For 9 crystals that contain aluminium, the Young's modulus and elastic constant C12 were calculated with PBE. The calculations were performed with VASP, and the results are collected in the table.

```
crystal             Young's modulus (GPa)  C12 (GPa)
CaZrAl2O6 (P4/mmm)                  325.1     117.89
AlAsO3 (R3m)                        111.2     107.15
InAlN2 (R3m)                        191.9      92.72
Al3PN2 (P3m1)                       156.7      62.09
AlAs (wurtzite)                      97.0      44.58
Al3BiSbP (P3m1)                      69.4      36.93
AlInCu2S4 (P-3m1)                    50.3      34.26
YAl2 (cubic Laves)                  143.6      33.64
Al3BiSb2 (I-4m2)                     67.3      17.78
```

In general, a higher Young's modulus is accompanied by a higher elastic constant C12. This trend is not followed by Al3PN2 and AlAsO3. For Al3PN2, the Young's modulus is 156.7 GPa and the elastic constant C12 is 62.09 GPa, while for AlAsO3 they are 111.2 GPa and 107.15 GPa. Thus the Young's modulus of Al3PN2 is higher, but its elastic constant C12 is lower. The Young's modulus is highest for CaZrAl2O6 (325.1 GPa) and lowest for AlInCu2S4 (50.3 GPa).